**Distance to the site's neighbours and maximum gap near the Fermi level of point defects in crystals that contain sulfur**

The table lists distance to the site's neighbours and maximum gap near the Fermi level for 9 point defects in crystals that contain sulfur, all calculated with rev-vdW-DF2 in VASP 6.6.1.

| crystal | crystal structure | defect | mean distance to neighbours (Å) | max. gap near the Fermi level (eV) |
|---|---|---|---|---|
| Ge2SeS | Pmn2_1 | 6.25% Li | 2.4245 | 1.01 |
| SnS | Pnma | 6.25% Ga | 2.4646 | 0.47 |
| HgS | P3_221 | 8.33% Cd | 2.5099 | 1.04 |
| WMoS4 | P-6m2 | Cl-doped, −1% biaxial strain in the (0001) plane, cell of 24 atoms | 2.5145 | 0.64 |
| MoS2 | P6_3/mmc | 6.25% Cl | 2.5203 | 0.56 |
| MnPS3 | C2/m | Mg-doped, cell of 30 atoms | 2.6061 | 0.85 |
| W4Te2Se3S3 | P3m1 | Sb-doped, cell of 36 atoms | 2.8000 | 0.29 |
| GeSb2Te3S | R3m | Cl-doped, cell of 28 atoms | 3.0146 | 0.22 |
| Sb2Te2S | R3m | 12.5% Bi, +1.2% biaxial strain in the (0001) plane | 3.1697 | 0.27 |

In crystals whose distance to the site's neighbours is larger, the maximum gap near the Fermi level is mostly smaller. Against the trend, Mg-doped MnPS3 has a maximum gap near the Fermi level of 0.85 eV, larger than the 0.47 eV of SnS with 6.25% Ga, even though its distance to the site's neighbours of 2.6061 Å is larger than the 2.4646 Å of SnS with 6.25% Ga.

Similar distance to the site's neighbours, different maximum gap near the Fermi level: HgS with 8.33% Cd has 2.5099 Å and 1.04 eV, MoS2 with 6.25% Cl has 2.5203 Å and 0.56 eV. Mean maximum gap near the Fermi level: 0.26 eV for the 3 crystals that contain tellurium, 0.76 eV for the rest. The largest maximum gap near the Fermi level in the table is that of HgS with 8.33% Cd (1.04 eV), the smallest that of Cl-doped GeSb2Te3S (0.22 eV).